**Volume per atom and density in a set of crystals that contain indium**

This table covers volume per atom and density for 13 crystals that contain indium. The numbers come from calculations. They were run in the unnamed code with PBE. The mean atomic mass is known from the formula alone. The calculations do not produce it.

| crystal | structure | mean atomic mass (u) | volume per atom (Å³) | density (g/cm³) |
|---|---|---|---|---|
| InW4 | P6/mmm | 170 | 25 | 11.5 |
| InAg9Te8Se2 | P1 | 113 | 25 | 7.4 |
| In2SbAs | P-4m2 | 107 | 33 | 5.4 |
| AlIn2Sb3 | P4/mmm | 104 | 32 | 5.4 |
| In3Cu | P6_3/mmc | 102 | 24 | 7.1 |
| In3P | Cmmm | 94 | 24 | 6.4 |
| In2S | R3m | 87 | 28 | 5.1 |
| In2S | antifluorite | 87 | 31 | 4.7 |
| In3H | Cu3Au type | 86 | 23 | 6.3 |
| In8O11 | P1 | 58 | 14 | 6.9 |
| GaInN2 | P3m1 | 53 | 14 | 6.4 |
| AlIn2N3 | P1 | 50 | 14 | 5.9 |
| InBS3 | R-3c | 44 | 16 | 4.5 |

The mean atomic mass of AlIn2Sb3 is 104 u. The mean atomic mass of In3Cu is 102 u, nearly the same. The volume per atom is 32 Å³ for AlIn2Sb3 and 24 Å³ for In3Cu. The volume per atom tends to follow the mean atomic mass. Crystals whose mean atomic mass is higher mostly have a volume per atom that is larger. InW4 and AlIn2Sb3 break this trend. InW4 has the higher mean atomic mass of the two, 170 u against 104 u. Yet its volume per atom is smaller: 25 Å³ against 32 Å³. InAg9Te8Se2 and In2S (antifluorite) likewise go against the tendency. The mean atomic mass of InAg9Te8Se2 is 113 u, and that of In2S (antifluorite) is 87 u. The higher mean atomic mass belongs to InAg9Te8Se2. Even so, InAg9Te8Se2 has the smaller volume per atom. Its value is 25 Å³, compared with 31 Å³ for In2S (antifluorite).